Calculations with PBE+D3(BJ) in VASP 6.6.1 give the layer spacing, mean nearest-neighbour distance, band gap and interlayer binding energy listed below for 12 sheets that contain bromine.

| crystal | form | layer spacing (Å) | mean nearest-neighbour distance (Å) | band gap (eV) | binding energy of the two layers (J/m²) |
|---|---|---|---|---|---|
| GaCBr | turned 180°, Br over Ga | 10.19 | 2.0732 | 0.000 | 0.2873 |
| ZrTiBr2 | parallel, Br over Ti | 9.33 | 2.6858 | 0.000 | 0.3685 |
| Zn2AsBr | parallel, Br over As | 7.26 | 2.4472 | 0.000 | 0.1951 |
| NbBrN | turned 180°, Br over N | 5.89 | 2.2792 | 0.000 | 0.4084 |
| VAsBr | parallel, As over Br | 6.73 | 2.5094 | 0.000 | 0.3947 |
| Cd2AsBr | parallel, Cd over Br | 7.14 | 2.6466 | 0.000 | 0.2671 |
| PtBrCl | parallel, Br over Br | 5.05 | 2.5692 | 0.000 | 0.3867 |
| NiBrCl | turned 180°, Cl over Cl | 5.93 | 2.4438 | 0.404 | 0.2340 |
| Hf2IBrN2 | parallel, I over Br | 10.52 | 2.4145 | 0.593 | 0.2532 |
| NiBr2 | turned 180°, Br over a deeper Br | 6.06 | 2.5300 | 0.676 | 0.2430 |
| ZrAsBr | parallel, As over Br | 6.75 | 2.6905 | 1.140 | 0.2600 |
| ZrBrN | parallel, Br over Zr | 9.76 | 2.3906 | 1.561 | 0.2989 |

There is no clear tendency linking the layer spacing to the mean nearest-neighbour distance here. Although the mean nearest-neighbour distance of ZrTiBr2 (2.6858 Å) is close to that of ZrAsBr (2.6905 Å), their layer spacing differs clearly: 9.33 Å against 6.75 Å. Among these crystals, the mean nearest-neighbour distance of ZrAsBr is the largest, at 2.6905 Å. That of GaCBr is the smallest, at 2.0732 Å.